I ran SevenNet-0 calculations in SevenNet for 9 crystals of space group R3m that contain tellurium, and the table gives their transverse speed of sound and density.

| crystal | transverse speed of sound (km/s) | density (g/cm³) |
|---|---|---|
| InAuTeSe | 0.999 | 6.849 |
| GaAuTeSe | 1.130 | 6.838 |
| AlAuTeSe | 1.252 | 6.286 |
| Cd3PbTe4 | 1.159 | 5.641 |
| MgHgTeSe | 1.390 | 5.634 |
| ZnCd3Te3Se | 1.338 | 5.451 |
| ZnCd4Te4Se | 1.373 | 5.442 |
| ZnCd3TeSe3 | 1.599 | 5.353 |
| MoSn3TeS7 | 1.734 | 4.469 |

The highest density in the table belongs to InAuTeSe (6.849 g/cm³), the lowest to MoSn3TeS7 (4.469 g/cm³). The transverse speed of sound and the density tend to move in opposite directions in this set. The tendency does not hold for AlAuTeSe and Cd3PbTe4. With 1.252 km/s against 1.159 km/s, AlAuTeSe has the higher transverse speed of sound, but its density, 6.286 g/cm³, is higher than that of Cd3PbTe4, 5.641 g/cm³. Along AlAuTeSe 6.286 g/cm³, GaAuTeSe 6.838 g/cm³, InAuTeSe 6.849 g/cm³, where one element moves down its group, the density rises step by step.